## Computed values for crystals that contain hafnium: formation energy and volume per atom

Using SIESTA 5.4.2 with optB88-vdW, the formation energy and volume per atom were calculated for 14 crystals that contain hafnium, and the results are gathered in the table. The mean atomic mass is included for reference. It follows from the formula and is not an outcome of the calculations.

```
crystal            structure  formation energy (eV/atom)  mean atomic mass (u)  volume per atom (Å³)
HfTiO4                I4_1/a                      -3.654                 48.39                10.797
KLaHfTiO6               Pmm2                      -3.643                 50.04                13.145
Hf2TiO6                 C222                      -3.391                 55.65                22.937
Hf3TiO8                I-42m                      -3.751                 59.28                11.080
Hf3GeO8                   Cm                      -3.171                 61.34                13.921
SrHfO3      cubic perovskite                      -3.782                 62.82                14.120
HfTiCN                P4/mmm                      -1.640                 63.09                11.148
Ba3Hf2TiO9             P-3m1                      -3.705                 64.06                14.168
HfTaW2O8                 P-1                      -2.697                 71.26                11.859
Ba2HfPbO6               I4/m                      -2.874                 75.63                15.621
HfFeB                  P-62m                      -0.636                 81.72                11.845
ZrHf4N5                 I4/m                      -2.148                 87.52                11.853
HfNbW4C6                P3m1                      -0.201                 89.90                11.061
Hf3AsPS3                 P-6                      -1.294                 92.19                20.077
```

Broadly, crystals with a higher formation energy also tend to have a higher mean atomic mass. KLaHfTiO6 does not fit this tendency: its formation energy is higher than that of SrHfO3 (-3.643 eV/atom against -3.782 eV/atom), yet its mean atomic mass is lower (50.04 u against 62.82 u). Among these crystals, HfNbW4C6 has the highest formation energy at -0.201 eV/atom, while SrHfO3 has the lowest at -3.782 eV/atom.